The effective electron mass, static permittivity and electronic permittivity of crystals that contain yttrium

For 13 crystals that contain yttrium, the effective electron mass, static permittivity and electronic permittivity were calculated with PBEsol using VASP 6.6.1 and are given below.

<table>
<tr><th>crystal</th><th>structure</th><th>electron mass (mₑ)</th><th>static relative permittivity</th><th>electronic relative permittivity</th></tr>
<tr><td>Y2VPO8</td><td>I-4m2</td><td>1.8</td><td>10.44</td><td>3.8</td></tr>
<tr><td>Y2AsPO8</td><td>I-4m2</td><td>0.6</td><td>9.76</td><td>3.5</td></tr>
<tr><td>YAl2InN4</td><td>P2/m</td><td>0.3</td><td>32.84</td><td>8.0</td></tr>
<tr><td>YAl2Ga3N6</td><td>P-4m2</td><td>0.3</td><td>11.32</td><td>6.0</td></tr>
<tr><td>Y2HfGeO7</td><td>Cm</td><td>0.5</td><td>10.09</td><td>3.6</td></tr>
<tr><td>Lu2YScO6</td><td>R3</td><td>0.5</td><td>15.63</td><td>4.2</td></tr>
<tr><td>YScTa2O8</td><td>P1</td><td>2.0</td><td>23.24</td><td>5.1</td></tr>
<tr><td>LuYAl2O6</td><td>P-3m1</td><td>0.4</td><td>15.69</td><td>3.9</td></tr>
<tr><td>LuYF6</td><td>Fm-3m</td><td>0.6</td><td>6.34</td><td>2.0</td></tr>
<tr><td>Lu2YF9</td><td>P-3m1</td><td>0.5</td><td>10.41</td><td>2.4</td></tr>
<tr><td>Y2Hf2O7</td><td>C2/m</td><td>0.5</td><td>9.92</td><td>3.7</td></tr>
<tr><td>YInN2</td><td>P-4m2</td><td>0.2</td><td>12.47</td><td>7.3</td></tr>
<tr><td>Na3Y2InS6</td><td>C2/m</td><td>0.5</td><td>14.54</td><td>5.7</td></tr>
</table>

With 32.84, YAl2InN4 shows the highest static permittivity. LuYF6 shows the lowest, with 6.34. A higher static permittivity mostly goes with a higher electronic permittivity. LuYAl2O6 departs from this trend: its static permittivity of 15.69 exceeds the 11.32 of YAl2Ga3N6, yet its electronic permittivity of 3.9 is lower than the 6.0 of YAl2Ga3N6. The 3 crystals that contain indium have a mean static permittivity of 19.95, the others one of 12.28.